Volume per atom and minimum optical phonon frequency of crystals of space group P4/mmm that contain sulfur

Below you'll find the volume per atom and minimum optical phonon frequency of 12 crystals of space group P4/mmm that contain sulfur. Everything was calculated in UPET at the PET-OMAD-S level.

```
crystal     volume per atom (Å³)  min. optical phonon at Γ (cm⁻¹)
Mg3Cu2P2S                  15.65                            83.85
Li2Mg3As2S                 17.71                            78.88
SrTi2SnS6                  20.75                          -142.28
YTi2S4I                    24.66                            38.32
LaSc2S4I                   29.95                            18.60
ZrTi2PbS6                  19.48                          -221.61
BaTi2SnS6                  21.05                          -131.30
ZnHgS2                     18.17                           -65.16
CdSnS2                     21.52                            52.52
Ge4Se3S                    20.90                          -110.92
Mg3Ag2P2S                  17.57                            40.79
HfTi2PbS6                  19.37                          -201.68
```

Mg3Cu2P2S has the highest minimum optical phonon frequency here, 83.85 cm⁻¹. At the other end is ZrTi2PbS6, with -221.61 cm⁻¹. Between volume per atom and minimum optical phonon frequency there's no clear relation in this table.

The convention in the table is simple: imaginary frequencies are shown as negative values. One of those is enough to say the structure isn't stable in this arrangement.